We calculated the minimum direct gap and mean nearest-neighbour distance of 10 crystals that contain gallium with r2SCAN, running the calculations in the unnamed code. The table gathers the results.

```
crystal	structure	minimum direct gap (eV)	mean nearest-neighbour distance (Å)
AlGaInSb3	P3m1	0.213	2.690
Mg2VGaP4	I-4	0.731	2.348
Ga2Te3	Imm2	0.772	2.599
Ga2CuPS2	I-4m2	0.779	2.311
AlGaBP3	P3m1	1.367	2.171
Sc3AlGaN5	Imm2	1.467	2.131
GaAlP2	P-4m2	1.981	2.367
GaBiTeO6	P312	3.003	1.987
TaGaO4	P2/c	4.287	1.926
AlGaO3	R32	5.105	1.891
```

For minimum direct gap, the table runs from 0.213 eV for AlGaInSb3 up to 5.105 eV for AlGaO3. In this table, minimum direct gap and mean nearest-neighbour distance tend to pull against each other, with a larger minimum direct gap in most cases pairing with a smaller mean nearest-neighbour distance. GaAlP2 and Ga2CuPS2 run against this tendency. GaAlP2 has the larger minimum direct gap of the two (1.981 eV and 0.779 eV), while its mean nearest-neighbour distance is larger (2.367 Å and 2.311 Å). A mean minimum direct gap of 4.132 eV for the 3 crystals that contain oxygen stands against 1.044 eV for all the others.